# Calculated bulk modulus, volume per atom and shear modulus of crystals of 5 elements

The table below lists the bulk modulus, volume per atom and shear modulus of 10 crystals of 5 elements, calculated with Stillinger-Weber in LAMMPS.

| crystal | structure | bulk modulus (GPa) | volume per atom (Å³) | shear modulus (GPa) |
|---|---|---|---|---|
| Zn6Cd6Te2SeS9 | P31m | 76.0 | 23.895 | 37.0 |
| Zn3CdHg2Se3S3 | Cm | 68.7 | 23.713 | 28.4 |
| Zn7CdTeSe3S4 | Pm | 80.1 | 22.732 | 35.2 |
| Zn3Hg2TeSe2S2 | Pm | 65.8 | 24.577 | 23.4 |
| Zn3HgTe2SeS | Cm | 67.5 | 26.028 | 25.9 |
| Zn3CdHg2Te3Se3 | P31m | 55.6 | 27.741 | 20.7 |
| Zn2Hg4Te3SeS2 | Pm | 56.9 | 27.694 | 18.9 |
| Zn3Cd3Te2Se2S2 | Pm | 64.1 | 25.997 | 31.2 |
| Zn2Cd2TeSeS2 | P-42_1m | 65.8 | 25.099 | 33.0 |
| Zn2Hg2TeSeS2 | Pm | 69.3 | 25.330 | 27.0 |

On the whole, the volume per atom runs against the bulk modulus: where the bulk modulus is higher, the volume per atom is usually smaller. Compare Zn2Hg2TeSeS2 with Zn3Hg2TeSe2S2. The bulk modulus is 69.3 GPa for Zn2Hg2TeSeS2 and 65.8 GPa for Zn3Hg2TeSe2S2, so it is higher for Zn2Hg2TeSeS2, yet the volume per atom of Zn2Hg2TeSeS2, 25.330 Å³, is larger than the 24.577 Å³ of Zn3Hg2TeSe2S2. Of the crystals listed, 6 contain mercury. Their mean volume per atom is 25.847 Å³, while the others have a mean of 24.431 Å³. Zn7CdTeSe3S4 shows the smallest volume per atom (22.732 Å³), and Zn3CdHg2Te3Se3 the largest (27.741 Å³).